The table lists the effective hole mass, effective electron mass and minimum direct gap of 6 crystals of four elements, which I calculated with RPBE in GPAW. The calculations start from structures previously relaxed with PBEsol.

```json
[
  {"crystal": "Ba2ZrHfO6 (Fm-3m)", "hole mass (mₑ)": 1.216, "electron mass (mₑ)": 0.5, "minimum direct gap (eV)": 3.44},
  {"crystal": "Y2AlGaO6 (P-6m2)", "hole mass (mₑ)": 1.204, "electron mass (mₑ)": 0.5, "minimum direct gap (eV)": 3.43},
  {"crystal": "AlInBN3 (P2_1)", "hole mass (mₑ)": 0.969, "electron mass (mₑ)": 0.4, "minimum direct gap (eV)": 2.59},
  {"crystal": "ZrSi2GeO8 (I-4m2)", "hole mass (mₑ)": 2.049, "electron mass (mₑ)": 0.4, "minimum direct gap (eV)": 1.61},
  {"crystal": "MgPb2SeS2 (P-3m1)", "hole mass (mₑ)": 0.251, "electron mass (mₑ)": 0.3, "minimum direct gap (eV)": 0.98},
  {"crystal": "Ga2InAsP2 (P3m1)", "hole mass (mₑ)": 0.150, "electron mass (mₑ)": 0.1, "minimum direct gap (eV)": 0.87}
]
```

Of all entries, ZrSi2GeO8 shows the largest effective hole mass, at 2.049 mₑ, while the smallest effective hole mass belongs to Ga2InAsP2, at 0.150 mₑ. Broadly, the effective hole mass rises with the effective electron mass across the table, though not in every case.

This does not hold for Y2AlGaO6 and ZrSi2GeO8. With 0.5 mₑ against 0.4 mₑ, Y2AlGaO6 has the larger effective electron mass, yet its effective hole mass is smaller: 1.204 mₑ against 2.049 mₑ. Averaged over the 3 crystals that contain oxygen, the effective hole mass is 1.490 mₑ, against 0.457 mₑ for the rest. The calculations say nothing about whether each of these crystals can actually be made. Some are known only on paper.